The table below lists the calculated maximum zone-centre phonon frequency without LO shift, minimum optical phonon frequency and band gap of 7 crystals of four elements. All values were obtained with WC in SIESTA 5.4.2.

```
crystal,structure,"max. phonon at Γ, no LO shift (cm⁻¹)",min. optical phonon at Γ (cm⁻¹),band gap (eV)
KNaHI,P4mm,759.50,41,3.59
AlGaIn2O6,P-6m2,724.83,89,1.64
Li2HgSiSe4,I-42m,445.03,31,1.36
ScCuNF,P3m1,587.88,-108,0.86
Pb4TeSe2S,Pmm2,174.44,-31,0.19
CuAgPdSb,F-43m,154.21,103,0.00
TaNb2VN4,Pmm2,655.88,184,0.00
```

In general, the band gap is larger where the maximum zone-centre phonon frequency without LO shift is higher, although the trend is not strict. The trend does not hold for TaNb2VN4 and Li2HgSiSe4. Although the maximum zone-centre phonon frequency without LO shift of TaNb2VN4, 655.88 cm⁻¹, is higher than that of Li2HgSiSe4, 445.03 cm⁻¹, its band gap is smaller, at 0.00 eV against 1.36 eV. Imaginary phonon frequencies appear in the table as negative values. Where they occur, the structure cannot be regarded as stable in this form. Whether all of these crystals can be made is not something these calculations reveal, and some of them have so far existed only on paper.